Results for titanium-doped crystals: substitution energy and density of states near the Fermi level

For 9 titanium-doped crystals, the table gives the substitution energy and density of states near the Fermi level. The values come from calculations with r2SCAN, carried out in VASP.

| crystal | crystal structure | defect | substitution energy (eV) | DOS within 0.4 eV of the Fermi level (states/eV per atom) |
|---|---|---|---|---|
| Hf8C5 | R-3m | Ti-doped, cell of 26 atoms | 0.136 | 0.4 |
| ZrTa4C5 | C2/m | Ti-doped, cell of 30 atoms | -0.935 | 0.3 |
| TaN | WC type | Ti-doped, cell of 36 atoms | -0.592 | 0.2 |
| AgPt3 | Cu3Au type | Ti-doped, cell of 32 atoms | -4.030 | 0.8 |
| Hf2CO | R-3m | Ti-doped, cell of 28 atoms | 0.009 | 0.3 |
| Zr2TaC2N | I4/mmm | Ti-doped, cell of 30 atoms | 0.166 | 0.3 |
| MoP2 | Cmc2_1 | Ti-doped, cell of 36 atoms | -0.607 | 0.2 |
| YZrN2 | R-3m | Ti-doped, cell of 28 atoms | 0.756 | 0.2 |
| V3Ni | Pm-3n | Ti-doped, cell of 32 atoms | -0.093 | 1.2 |

Among these crystals, Ti-doped YZrN2 reaches the highest substitution energy. The crystal with the lowest substitution energy is Ti-doped AgPt3. Sorting the crystals by density of states near the Fermi level leaves their substitution energies without a recognizable pattern.

The defects are neutral. Their energies refer to atoms exchanged with the pure elements.